## Calculated net spin moments per atom of crystals that contain barium

The table below lists the net spin moments per atom of 12 crystals that contain barium, calculated at the revTPSS level with VASP. Structural relaxation was carried out separately, with PBEsol, prior to these calculations. The mean atomic mass column comes from the formula alone and involves no calculation.

| crystal | structure | net moment per atom (μB) | mean atomic mass (u) |
|---|---|---|---|
| BaZrFe2O6 | P4/mmm | 0.51 | 43.62 |
| Ba2NbFeO6 | P4/mmm | 0.43 | 51.94 |
| BaSrRu2O6 | Imm2 | 0.39 | 52.31 |
| BaSrFeBiO6 | F-43m | 0.29 | 58.58 |
| BaHfFe2O6 | P4/mmm | 0.24 | 52.35 |
| Ba2PrSbO6 | Fm-3m | 0.20 | 63.33 |
| BaSrPrSbO6 | F-43m | 0.20 | 58.36 |
| Ba2NiMoO6 | Fm-3m | 0.20 | 52.53 |
| Ba2TiRuO6 | Pmm2 | 0.07 | 51.96 |
| BaMn2As2 | I4/mmm | 0.00 | 79.41 |
| BaMn2Sb2 | I4/mmm | 0.00 | 98.15 |
| BaMn2Bi2 | I4/mmm | 0.00 | 133.03 |

The data suggest that the mean atomic mass is generally lower for crystals with a larger net spin moment per atom. This does not hold for every pair. BaSrFeBiO6 has the larger net spin moment per atom (0.29 μB against 0.07 μB for Ba2TiRuO6), yet its mean atomic mass is higher: 58.58 u against 51.96 u. Splitting the table, the 9 crystals that contain oxygen give a mean net spin moment per atom of 0.28 μB and the others 0.00 μB.